Density and volume per atom of crystals of two elements

This entry covers 12 crystals of two elements. Their density and volume per atom come from r2SCAN+D3(BJ) calculations run in VASP 6.6.1. Keep in mind that the mean atomic mass comes straight from the formula, not from the calculations.

```
crystal,structure,density (g/cm³),mean atomic mass (u),volume per atom (Å³)
BiSb,R3m,8.3,165.37,33.0
PbSe,Cmcm,8.4,143.09,28.4
PtSe2,CdI2 type,9.3,117.67,21.0
AlPt,P2_13,12.9,111.03,14.3
InSe,rock salt,6.5,96.90,24.8
TaCo3,Cu3Au type,12.7,89.44,11.7
TiCd,P4/nmm,7.2,80.14,18.4
RbCl,rock salt,2.9,60.46,35.1
ScCu,rock salt,4.8,54.25,18.8
NaCl,rock salt,2.3,29.22,21.2
BeS,zinc blende,2.4,20.54,14.3
MgB2,P6/mmm,2.7,15.31,9.4
```

As a rule, the density and the mean atomic mass go up together here, though not in every case. AlPt does not fit this tendency. Its density is higher than that of BiSb (12.9 g/cm³ against 8.3 g/cm³), yet its mean atomic mass is lower (111.03 u against 165.37 u).

Although the atoms in BiSb weigh more on average than those in AlPt, BiSb has the lower density. Each atom in BiSb occupies 33.0 Å³, compared with 14.3 Å³ in AlPt, and because density is mean atomic mass divided by volume per atom, the larger volume decides the matter. The highest density belongs to AlPt, and the lowest to NaCl.